Work function and density of states near the Fermi level calculated for films that contain lanthanum

The following table contains calculated values of work function and density of states near the Fermi level for 14 films that contain lanthanum. The calculations were carried out in SIESTA 5.4.2 with PBEsol.

```
crystal            crystal structure                     film  work function (eV)  DOS within 0.2 eV of the Fermi level (states/eV per atom)
La2C3I(001)                        –   13 Å, I at the surface               2.616                                                      0.314
LaC2(001)                          –   13 Å, C at the surface               3.969                                                      0.323
Li2LaAu9(0001)                     –   7 Å, Li at the surface               4.466                                                      0.335
La2Sc4Pt9Si6(010)                  –  13 Å, La at the surface               2.006                                                      0.377
La2BC3(001)                        –   13 Å, B at the surface               5.606                                                      0.472
LaZn2(110)                      Imma                    7.9 Å               2.517                                                      0.754
LaAg2(110)                      Imma                    8.0 Å               2.939                                                      0.897
La3ZrSi4(001)                      –  12 Å, Zr at the surface               3.425                                                      1.021
LaScAg2(110)                       –  10 Å, La at the surface               1.725                                                      1.136
Ba3LaAs2(100)                   Immm                    4.7 Å               0.362                                                      1.368
SrLa(11-20)                        –   8 Å, Sr at the surface               1.426                                                      1.837
LaY(0001)                          –   12 Å, Y at the surface               2.595                                                      1.843
BaSrLa2(11-20)                     –   8 Å, Ba at the surface               1.132                                                      1.892
LaY2(11-20)                    P-6m2                    3.6 Å               1.988                                                      2.457
```

The work function ranges from 0.362 eV for Ba3LaAs2(100) to 5.606 eV for La2BC3(001). When the crystals are compared in pairs, the one with the larger work function usually has the lower density of states near the Fermi level. The trend does not hold everywhere. Compared with La2C3I(001), La2BC3(001) has a larger work function (5.606 eV against 2.616 eV), but its density of states near the Fermi level is higher (0.472 states/eV per atom against 0.314 states/eV per atom). If only the 3 crystals that contain carbon are considered, a mean work function of 4.064 eV is obtained, compared with 2.235 eV for the remaining crystals. Clearly different values of density of states near the Fermi level are obtained for La2C3I(001) (0.314 states/eV per atom) and LaY(0001) (1.843 states/eV per atom), even though their work function is nearly the same (2.616 eV and 2.595 eV).